The bulk modulus and longitudinal speed of sound in the following table were computed in the unnamed code with r2SCAN, for 8 crystals of space group I-4m2 that contain selenium.

| crystal | bulk modulus (GPa) | longitudinal speed of sound (km/s) |
|---|---|---|
| BeCd2Se2S | 62.0 | 4.3 |
| In2CuAsSe2 | 59.6 | 4.1 |
| In2CuSbSe2 | 53.1 | 3.8 |
| Cd2HgSe2S | 53.9 | 3.5 |
| In2CuBiSe2 | 49.4 | 3.4 |
| In2AgBiSe2 | 44.2 | 3.2 |
| LiIn2BiSe2 | 33.6 | 3.1 |
| Hg5Se2S3 | 55.0 | 3.1 |

There is a general tendency for the longitudinal speed of sound and the bulk modulus to rise together, though not in every case. Compare In2CuBiSe2 and Hg5Se2S3: the longitudinal speed of sound is higher for In2CuBiSe2 (3.4 km/s, against 3.1 km/s), but the bulk modulus is lower (49.4 GPa, against 55.0 GPa). In the series In2CuAsSe2 4.1 km/s, In2CuSbSe2 3.8 km/s, In2CuBiSe2 3.4 km/s, only one element changes, moving down a group of the periodic table, and the longitudinal speed of sound falls at every step. On average, the longitudinal speed of sound is 3.2 km/s for the 3 crystals that contain bismuth and 3.8 km/s for the remaining ones.